The band gaps given here for 9 crystals of space group I-4 are calculated values, obtained with mBJ in VASP 6.6.1. The structures used had been relaxed beforehand with PBE. The mean atomic mass is not a result of the calculations but follows from the chemical formula.

| crystal | band gap (eV) | mean atomic mass (u) |
|---|---|---|
| BeSO4 | 10.2 | 18 |
| LiMnAsO4 | 3.6 | 29 |
| Hf2SiGeO8 | 6.2 | 49 |
| LuV2BiO8 | 2.9 | 51 |
| GaInAg2S4 | 1.7 | 66 |
| GaInCu2Se4 | 0.5 | 78 |
| Al2CdTe4 | 2.4 | 97 |
| Cu2HgSiTe4 | 0.6 | 108 |
| Ga2CdTe4 | 1.8 | 109 |

With 10.2 eV, the band gap of BeSO4 is the largest in the table. That of GaInCu2Se4, 0.5 eV, is the smallest. As a rule, crystals whose mean atomic mass is higher have a smaller band gap. One departure is seen for Ga2CdTe4, whose mean atomic mass of 109 u is higher than the 78 u of GaInCu2Se4, while its band gap of 1.8 eV is larger than the 0.5 eV of GaInCu2Se4. A similar exception is presented by Al2CdTe4 in comparison with GaInAg2S4. Although a higher mean atomic mass is computed for Al2CdTe4 (97 u, against 66 u for GaInAg2S4), a band gap of 2.4 eV is obtained, which is larger than the value of 1.7 eV for GaInAg2S4. Averaged over the 4 crystals that contain oxygen, the band gap is 5.7 eV, compared with 1.4 eV for the rest of the table.